**Band gaps across crystals that contain indium**

Tabulated are calculated band gaps (revPBE+D3, SIESTA) for 9 crystals that contain indium. Before these calculations, each structure was relaxed with PBEsol. The column of mean atomic mass follows directly from each formula.

| crystal | structure | band gap (eV) | mean atomic mass (u) |
|---|---|---|---|
| InGaZnO4 | R3m | 1.5 | 44.85 |
| Al2InCu3O6 | C2/m | 1.4 | 37.95 |
| Cs2InAgCl6 | Fm-3m | 1.1 | 70.12 |
| Rb2InAgCl6 | Fm-3m | 1.1 | 60.63 |
| K2InAgCl6 | Fm-3m | 1.1 | 51.36 |
| AlIn2Cu3O6 | C2/m | 0.8 | 45.27 |
| InCuO2 | R-3m | 0.4 | 52.59 |
| GaInAg2Se4 | I-4 | 0.4 | 89.52 |
| Ga2InSb3 | P3m1 | 0.0 | 103.26 |

The band gap ranges from 0.0 eV for Ga2InSb3 to 1.5 eV for InGaZnO4. Mean atomic mass and band gap tend to move in opposite directions across the table. Counter to this, the band gap of Cs2InAgCl6 (1.1 eV) is larger than that of AlIn2Cu3O6 (0.8 eV), although Cs2InAgCl6 has the higher mean atomic mass (70.12 u against 45.27 u).

Measured band gaps are usually larger than those calculated with revPBE+D3. Some of these crystals exist only on paper, and calculations of this kind do not show whether all can be made.